## Densities of states near the Fermi level of crystals that contain strontium

The table below covers 8 crystals that contain strontium. The densities of states near the Fermi level in it were calculated with rMS-RPBEl, using VASP. The structures weren't relaxed again. They had been relaxed with r2SCAN before. The mean atomic mass isn't something we calculated. It follows directly from the formula.

\begin{tabular}{lrr}
\hline
crystal & mean atomic mass (u) & DOS within 0.2 eV of the Fermi level (states/eV per atom) \\
\hline
Sr2LiPt (R3m) & 94.3 & 0.64 \\
Sr2AgPt (R3m) & 119.5 & 0.64 \\
Sr2CdPt (R3m) & 120.7 & 0.60 \\
Sr2HgPt (R3m) & 142.7 & 0.58 \\
Sr2ZnPt (R3m) & 108.9 & 0.56 \\
SrPdS2O (Cmcm) & 54.8 & 0.41 \\
SrZrPI (R3m) & 84.2 & 0.36 \\
SrCuO2 (Cmcm) & 45.8 & 0.17 \\
\hline
\end{tabular}

A crystal with a higher mean atomic mass here usually also has a higher density of states near the Fermi level, though it isn't a strict rule. If you compare Sr2HgPt with Sr2LiPt, it goes against the trend. Sr2HgPt has the higher mean atomic mass (142.7 u against 94.3 u), and still its density of states near the Fermi level (0.58 states/eV per atom) is lower than that of Sr2LiPt (0.64 states/eV per atom). For the density of states near the Fermi level, the 5 crystals that contain platinum give a mean of 0.60 states/eV per atom, and all the others a mean of 0.31 states/eV per atom. Now follow one series down a group of the periodic table: Sr2ZnPt 0.56 states/eV per atom, Sr2CdPt 0.60 states/eV per atom, Sr2HgPt 0.58 states/eV per atom. Here the density of states near the Fermi level doesn't move in one direction all the way.